Below are the density and band gap of 13 crystals of space group P3m1 that contain hydrogen. All values were calculated with PBEsol using VASP.

| crystal | density (g/cm³) | band gap (eV) |
|---|---|---|
| GaGePbH | 7.945 | 0.00 |
| SrCdSnH2 | 5.779 | 0.00 |
| BaGaGeH | 5.704 | 0.18 |
| Li3Ag3H5Br | 5.230 | 0.00 |
| SrGaGeH | 5.160 | 0.38 |
| Ba4AlGa3Si4H4 | 4.681 | 0.45 |
| CaGaGeH | 4.485 | 0.29 |
| KLaZnH6 | 4.261 | 1.35 |
| CaGeBH | 3.965 | 0.56 |
| Sr4Al3GaSi4H4 | 3.495 | 0.21 |
| Ca4AlGa3Si4H4 | 3.212 | 0.00 |
| CuAgB2H8 | 3.120 | 2.54 |
| NaAgB2H8 | 2.008 | 3.40 |

- As a rough rule here, the higher the density, the smaller the band gap.
- The trend does not hold for SrGaGeH compared with Ca4AlGa3Si4H4. With 5.160 g/cm³ against 3.212 g/cm³, SrGaGeH has the higher density, but its band gap of 0.38 eV is larger than that of Ca4AlGa3Si4H4, which is 0.00 eV.
- A further exception is Ba4AlGa3Si4H4 compared with Sr4Al3GaSi4H4. Although the density of Ba4AlGa3Si4H4 is higher (4.681 g/cm³ versus 3.495 g/cm³), its band gap is larger (0.45 eV versus 0.21 eV).
- Splitting the table, we find a mean band gap of 2.17 eV for the 3 crystals that contain boron and 0.29 eV for the others.
- Along CaGaGeH 0.29 eV, SrGaGeH 0.38 eV, BaGaGeH 0.18 eV, where only one element moves down its group, the band gap shows no steady trend.

Band gaps calculated with PBEsol are usually smaller than measured ones. These calculations don't settle whether each crystal can be made. A few of them exist only on paper so far.